### Volume per atom and density for a set of crystals of space group R-3m

The table below lists the volume per atom and density of 9 crystals of space group R-3m, as calculated with LDA in SIESTA. The mean atomic mass in the table is not a result of the calculations but follows from the formula.

\begin{tabular}{lrrr}
\hline
crystal & mean atomic mass (u) & volume per atom (Å³) & density (g/cm³) \\
\hline
Fe2SeO & 52 & 12.053 & 7.117 \\
SrZrN2 & 52 & 14.022 & 6.124 \\
GeSnS2 & 64 & 21.090 & 5.028 \\
CdSnS2 & 74 & 21.351 & 5.740 \\
GeSnSe2 & 87 & 24.061 & 6.026 \\
In & 115 & 25.459 & 7.489 \\
Al2GeTe4 & 91 & 26.540 & 5.694 \\
Ba2BrN & 92 & 27.470 & 5.570 \\
GeSnTe2 & 112 & 28.357 & 6.537 \\
\hline
\end{tabular}

Of the crystals listed, GeSnTe2 has the largest volume per atom, at 28.357 Å³, and Fe2SeO the smallest, at 12.053 Å³. As a rule, the crystals with the higher mean atomic mass are also those with the larger volume per atom. In and Ba2BrN run against this tendency. Although In has the higher mean atomic mass (115 u, compared with 92 u for Ba2BrN), its volume per atom of 25.459 Å³ is smaller than the 27.470 Å³ of Ba2BrN. A mean volume per atom of 25.012 Å³ is found for the 4 crystals that contain germanium, compared with 20.071 Å³ for the rest.